We calculated the bulk modulus and volume per atom of 17 crystals of space group Imma with PET-OMAD-S, using UPET, and list them in the table.

| crystal | bulk modulus (GPa) | volume per atom (Å³) |
|---|---|---|
| Zr2HfTiN4 | 242 | 11.1 |
| TiVRe | 197 | 15.1 |
| TiCoCuO4 | 188 | 9.8 |
| InRuPb | 101 | 22.0 |
| Ti2CdPb | 95 | 18.9 |
| MgCuAg | 88 | 16.3 |
| MgPtPb | 74 | 20.3 |
| MgAlInS4 | 73 | 20.4 |
| LuAlSn | 71 | 21.9 |
| LuGaSn | 67 | 22.1 |
| Cd3SnTe4 | 49 | 27.8 |
| Pb4Se3S | 49 | 27.8 |
| WSnSe4 | 32 | 25.1 |
| AlGaH6 | 29 | 12.1 |
| K2Li2SeS | 26 | 22.4 |
| Tl2BrCl | 21 | 33.5 |
| K2Li2TeS | 21 | 25.3 |

On the whole, the bulk modulus is lower where the volume per atom is larger, although the rule is not strict. InRuPb and AlGaH6 provide a counterexample. The volume per atom of InRuPb is larger (22.0 Å³ against 12.1 Å³), but the bulk modulus of InRuPb is higher (101 GPa against 29 GPa). The same departure appears when Cd3SnTe4 is set against K2Li2SeS, since Cd3SnTe4 has the larger volume per atom of the two (27.8 Å³ versus 22.4 Å³) while its bulk modulus is higher, at 49 GPa as opposed to 26 GPa. Averaged over the 4 crystals that contain titanium, the bulk modulus comes to 180 GPa. For the remaining crystals the mean is 54 GPa.